Table 1 gives calculated values of band gaps for 13 crystals that contain magnesium. The calculations used HSE06 and were run in VASP. The geometries used here come from an earlier relaxation with r2SCAN. Unlike the other columns, the mean atomic mass comes from the formula alone.

| crystal | structure | mean atomic mass (u) | band gap (eV) |
|---|---|---|---|
| MgSn2PbTe4 | P2/m | 122.4 | 0.26 |
| MgHgPb2As4 | I-4 | 117.4 | 0.00 |
| Mg2ZnHgTe2S2 | Fmm2 | 79.2 | 1.77 |
| MgZn3Te2Se2 | C2 | 79.2 | 2.41 |
| MgZnSn2As4 | I-42m | 78.3 | 0.59 |
| MgCd2O3 | P-3m1 | 49.5 | 2.03 |
| MgZn3SeS3 | R3m | 49.4 | 3.23 |
| MgBe3Se4 | P-43m | 45.9 | 3.66 |
| MgTi2PbO6 | Pmm2 | 42.3 | 4.09 |
| MgCdO2 | Pmmn | 42.2 | 2.51 |
| NaMgAs | P4/nmm | 40.7 | 1.81 |
| Mg3ZnGe2O8 | R-3m | 29.4 | 4.41 |
| Mg3ZnSi2O8 | R-3m | 23.0 | 5.74 |

The band gap ranges from 0.00 eV for MgHgPb2As4 to 5.74 eV for Mg3ZnSi2O8. Where the mean atomic mass is higher, the band gap is usually smaller. The trend does not hold for MgZn3SeS3 relative to NaMgAs. The mean atomic mass is higher for MgZn3SeS3 (49.4 u) than for NaMgAs (40.7 u). The band gap of MgZn3SeS3 (3.23 eV) is nonetheless larger than that of NaMgAs (1.81 eV). Another exception involves MgBe3Se4 and MgCdO2. Here MgBe3Se4 has a higher mean atomic mass, 45.9 u versus 42.2 u. Its band gap of 3.66 eV is still larger than the 2.51 eV of MgCdO2. The 3 crystals that contain arsenic have a mean band gap of 0.80 eV. The remaining crystals average 3.01 eV.